The following table summarizes the density and reflectance at 589 nm calculated for 9 crystals of space group I4/mmm, where every calculation used PBEsol in GPAW 26.7.0.

| crystal | density (g/cm³) | reflectance at 589 nm (%) |
|---|---|---|
| MgSn2SeS2 | 4.91 | 49.11 |
| MgPb2SeS2 | 6.70 | 44.28 |
| Ba3PdO4 | 6.76 | 21.18 |
| In | 7.54 | 89.19 |
| Ba2PdPbO4 | 7.86 | 39.98 |
| Pb3Te2Se | 8.36 | 69.17 |
| Lu5YAl2N2 | 8.89 | 57.55 |
| BaPdPb2O4 | 9.10 | 34.03 |
| PdPb3O4 | 10.49 | 41.29 |

The reflectance at 589 nm is highest for In (89.19 %) and lowest for Ba3PdO4 (21.18 %). The data do not reveal a clear dependence of the reflectance at 589 nm on the density. The 4 crystals that contain palladium have a mean reflectance at 589 nm of 34.12 %, while the remaining ones average 61.86 %.